# Computed formation energy and volume per atom of crystals of space group P6_222

This table covers 6 crystals of space group P6_222. The formation energy and volume per atom shown for each were calculated with SevenNet-l3i5, with SevenNet as the code.

| crystal | formation energy (eV/atom) | volume per atom (Å³) |
|---|---|---|
| LaAl2B | -0.227 | 18.6 |
| TaGe2 | -0.230 | 16.4 |
| CO2 | -0.603 | 8.4 |
| SnO2 | -1.242 | 23.6 |
| GeO2 | -1.557 | 16.8 |
| SiO2 | -2.789 | 14.0 |

The highest formation energy in the table belongs to LaAl2B (-0.227 eV/atom), and the lowest to SiO2 (-2.789 eV/atom). The formation energy does not follow the volume per atom in any obvious way here.